## Results for aluminium vacancies in crystals that contain gallium: density of states near the Fermi level and defect formation energy

Each of the 8 aluminium vacancies in crystals that contain gallium in the table was calculated with PBEsol in VASP, and the columns give the resulting density of states near the Fermi level and defect formation energy.

```
crystal     crystal structure                                                                  defect  DOS within 0.4 eV of the Fermi level (states/eV per atom)  defect formation energy (eV)
Al7Ga                    Cmmm                   Al vacancy (next to 11 Al and 1 Ga), cell of 31 atoms                                                        0.4                           0.8
Hf4AlGaN2               P-6m2                                            Al vacancy, cell of 31 atoms                                                        0.4                           3.2
Sr2Al2GaGe               Pmm2                    Al vacancy (next to 2 Ga and 1 Ge), cell of 23 atoms                                                        0.5                           1.6
Ti2AlGa                  Cmmm  Al vacancy, +0.75% biaxial strain in the (100) plane, cell of 31 atoms                                                        0.9                           2.6
Nb6AlGa                  Pm-3                                            Al vacancy, cell of 31 atoms                                                        1.3                           4.0
Ti6Al5Ga                 C2/m                              Al vacancy (site 1 of 3), cell of 35 atoms                                                        0.9                           2.8
Al2Ga2AsN3                 Pm                              Al vacancy (3-fold site), cell of 31 atoms                                                        0.2                           2.9
Ti4Al3Ga                 Cmmm              Al vacancy (next to 3 Al, 1 Ga and 8 Ti), cell of 31 atoms                                                        0.9                           2.8
```

The density of states near the Fermi level ranges from 0.2 states/eV per atom for the Al vacancy in Al2Ga2AsN3 to 1.3 states/eV per atom for the Al vacancy in Nb6AlGa. The density of states near the Fermi level does not follow the defect formation energy in any clear way here. Averaged over the 3 crystals that contain titanium, the density of states near the Fermi level is 0.9 states/eV per atom, compared with 0.6 states/eV per atom for the rest.